**Calculated volume per atom and density for crystals that contain gallium**

I ran PET-OMAD-S calculations in UPET on 13 crystals that contain gallium, and the table below collects their volume per atom and density.

| crystal | volume per atom (Å³) | density (g/cm³) |
|---|---|---|
| Ga7SbAs5P (R3m) | 23.093 | 5.2 |
| AlGa3B2N6 (Cm) | 9.319 | 5.1 |
| TaGa3 (Cu3Au type) | 15.662 | 10.3 |
| Ga4As3P (R3m) | 22.031 | 5.0 |
| LuAlGa2O6 (Cm) | 11.410 | 6.4 |
| SrGa2 (P6/mmm) | 25.020 | 5.0 |
| GaAlAs2 (Cc) | 22.830 | 4.5 |
| AlGa4SbAs4 (Cm) | 23.845 | 5.1 |
| AlGa3Sb4 (Cc) | 28.670 | 5.2 |
| GaB5As3N3 (Cm) | 10.516 | 5.1 |
| Ga2In4Sb2AsP3 (Cm) | 26.620 | 5.3 |
| LiGaCo2O4 (C2/m) | 9.690 | 5.5 |
| AlGaIn2As4 (P-42m) | 25.426 | 5.1 |

The highest density in the table belongs to TaGa3, at 10.3 g/cm³, and the lowest to GaAlAs2, at 4.5 g/cm³. There is no evident trend connecting the volume per atom with the density in these data. I compute density as mean atomic mass over volume per atom, in u per Å³, and convert to g/cm³ with a factor of 1.6605.